**Crystals that contain mercury and their volume per atom and density**

For 9 crystals that contain mercury, the volume per atom and density were calculated with MACE-MPA-0. The program used was MACE. The table below shows the results. The mean atomic mass follows from the chemical formula alone, so it is not a calculated result.

| crystal | structure | volume per atom (Å³) | density (g/cm³) | mean atomic mass (u) |
|---|---|---|---|---|
| K4HgP2 | R-3m | 35.24 | 2.8 | 59.85 |
| Li4HgP2 | R-3m | 19.24 | 3.6 | 41.47 |
| K2HgO2 | I4/mmm | 22.74 | 4.5 | 62.16 |
| MgHg2SeS2 | P3m1 | 27.14 | 5.8 | 94.76 |
| Cd3HgTe4 | P-43m | 36.86 | 5.9 | 131.03 |
| HgBiO2 | P6_3/mmc | 19.89 | 9.2 | 110.39 |
| Hg2Sn | antifluorite | 29.65 | 9.7 | 173.30 |
| CaHfCu7Hg3 | Pm | 17.10 | 10.2 | 105.43 |
| HgPd2Pt | C2/m | 16.70 | 15.1 | 152.13 |

In general, the mean atomic mass is higher where the density is higher, although there are exceptions. CaHfCu7Hg3 and Cd3HgTe4 do not follow this tendency. CaHfCu7Hg3 has the higher density (10.2 g/cm³ against 5.9 g/cm³), but its mean atomic mass is lower (105.43 u against 131.03 u). A larger volume per atom accounts for the lower density of Cd3HgTe4. Each atom of Cd3HgTe4 occupies 36.86 Å³, while each atom of CaHfCu7Hg3 occupies 17.10 Å³. Density is mean atomic mass over volume per atom, so Cd3HgTe4 ends up less dense than CaHfCu7Hg3 despite its heavier atoms. Of all crystals in the table, HgPd2Pt has the highest density and K4HgP2 the lowest.